# Computed mean nearest-neighbour distance, electron affinity and ionisation energy for films that contain germanium

Listed below are 10 films that contain germanium together with their mean nearest-neighbour distance, electron affinity and ionisation energy. These values were obtained from calculations with PBEsol performed in GPAW.

```json
[
  {"crystal": "BaMgGe(100)", "crystal structure": "P4/nmm", "film": "4.6 Å", "mean nearest-neighbour distance (Å)": 2.852, "electron affinity (eV)": 1.8, "ionisation energy (eV)": 2.06},
  {"crystal": "GeTe(10-10)", "crystal structure": "NiAs type", "film": "7.4 Å", "mean nearest-neighbour distance (Å)": 2.780, "electron affinity (eV)": 4.2, "ionisation energy (eV)": 4.25},
  {"crystal": "RbGeCl3(100)", "crystal structure": "P2_1/m", "film": "5.5 Å", "mean nearest-neighbour distance (Å)": 2.509, "electron affinity (eV)": 2.5, "ionisation energy (eV)": 6.32},
  {"crystal": "GePb3C2(11-20)", "crystal structure": "P3m1", "film": "7.8 Å", "mean nearest-neighbour distance (Å)": 2.295, "electron affinity (eV)": 4.2, "ionisation energy (eV)": 4.26},
  {"crystal": "BeGeAs2(11-20)", "crystal structure": "R3m", "film": "7.6 Å", "mean nearest-neighbour distance (Å)": 2.271, "electron affinity (eV)": 4.8, "ionisation energy (eV)": 4.98},
  {"crystal": "Si2Ge2F(010)", "crystal structure": "–", "film": "13 Å, H-capped, F at the surface", "mean nearest-neighbour distance (Å)": 2.097, "electron affinity (eV)": 6.4, "ionisation energy (eV)": 6.66},
  {"crystal": "Ge3C2(110)", "crystal structure": "Imm2", "film": "11.4 Å", "mean nearest-neighbour distance (Å)": 2.034, "electron affinity (eV)": 4.4, "ionisation energy (eV)": 4.56},
  {"crystal": "GeSnO4(001)", "crystal structure": "P-42_1m", "film": "18.3 Å", "mean nearest-neighbour distance (Å)": 1.935, "electron affinity (eV)": 5.7, "ionisation energy (eV)": 5.84},
  {"crystal": "HfGeO4(100)", "crystal structure": "Cmmm", "film": "6.5 Å", "mean nearest-neighbour distance (Å)": 1.891, "electron affinity (eV)": 6.4, "ionisation energy (eV)": 8.12},
  {"crystal": "SiGeO4(100)", "crystal structure": "Pmn2_1", "film": "8.3 Å", "mean nearest-neighbour distance (Å)": 1.762, "electron affinity (eV)": 5.8, "ionisation energy (eV)": 6.89}
]
```

Of the crystals in the table, BaMgGe(100) had the largest mean nearest-neighbour distance, at 2.852 Å, and SiGeO4(100) the smallest, at 1.762 Å. A tendency was apparent for the mean nearest-neighbour distance to be smaller in crystals whose electron affinity was larger. An exception to this tendency was Si2Ge2F(010): its electron affinity was larger than that of GeSnO4(001) (6.4 eV against 5.7 eV), yet its mean nearest-neighbour distance was larger (2.097 Å against 1.935 Å).